# Overview of the band gaps of crystals of three elements

The following table contains calculated band gaps for 7 crystals of three elements. The calculations were done with PBE0+D4 in the unnamed plane-wave code. I took the geometries from a prior relaxation with PBEsol. The mean atomic mass follows from the formula alone and is not a result of the calculations.

| crystal | band gap (eV) | mean atomic mass (u) |
|---|---|---|
| GaInSb2 (R3m) | 0.765 | 107.02 |
| In5As2P3 (Imm2) | 1.593 | 81.69 |
| Ga3AlAs4 (P-4m2) | 2.187 | 66.98 |
| Al5As2P3 (Imm2) | 2.707 | 37.77 |
| Ga5As2P3 (Imm2) | 2.800 | 59.14 |
| Ca5CdO6 (Cm) | 4.515 | 34.07 |
| Mg3Zn2O5 (R-3m) | 4.980 | 28.37 |

- I obtain the largest band gap for Mg3Zn2O5, with 4.980 eV, and the smallest for GaInSb2, with 0.765 eV.
- Crystals with a higher mean atomic mass tend to have a smaller band gap, although the trend is not without exceptions.
- For Ga5As2P3 and Al5As2P3, the trend is reversed: Ga5As2P3 has the higher mean atomic mass of the two (59.14 u and 37.77 u), but the band gap of Ga5As2P3 (2.800 eV) is larger than that of Al5As2P3 (2.707 eV).
- For the series Al5As2P3 2.707 eV, Ga5As2P3 2.800 eV, In5As2P3 1.593 eV, in which a single element moves down its group, the band gap rises at some steps and falls at others.